### A table of densities of states near the Fermi level for crystals that contain carbon

Here we have calculated the densities of states near the Fermi level for 9 crystals that contain carbon, using r2SCAN as the method and VASP as the program, and collected the results in a table. The structures used here were not relaxed with the same method but had been relaxed beforehand with PBEsol. The mean atomic mass is listed only for comparison, since it can be found from the formula without any calculation.

```
crystal    structure  DOS within 0.2 eV of the Fermi level (states/eV per atom)  mean atomic mass (u)
NbC         P6_3/mmc                                                       0.22                  52.5
Ti4AlBiC2      P-6m2                                                       0.41                  56.4
NbMo3C2N2       Pmm2                                                       0.20                  54.1
Si2Pb3C3          Pm                                                       0.28                  89.2
CeNi2B2C      I4/mmm                                                       0.90                  48.5
Zr4WC5          R-3m                                                       0.21                  60.9
Si5Ge3C2       I-4m2                                                       0.06                  38.2
Hf2TaC2N       P-3m1                                                       0.23                  96.0
Ti2VC3        I4/mmm                                                       0.33                  30.5
```

Of all the crystals listed, CeNi2B2C has the highest density of states near the Fermi level (0.90 states/eV per atom) and Si5Ge3C2 the lowest (0.06 states/eV per atom). It is worth checking whether the density of states near the Fermi level and the mean atomic mass are related, but in this table there is no clear connection between them.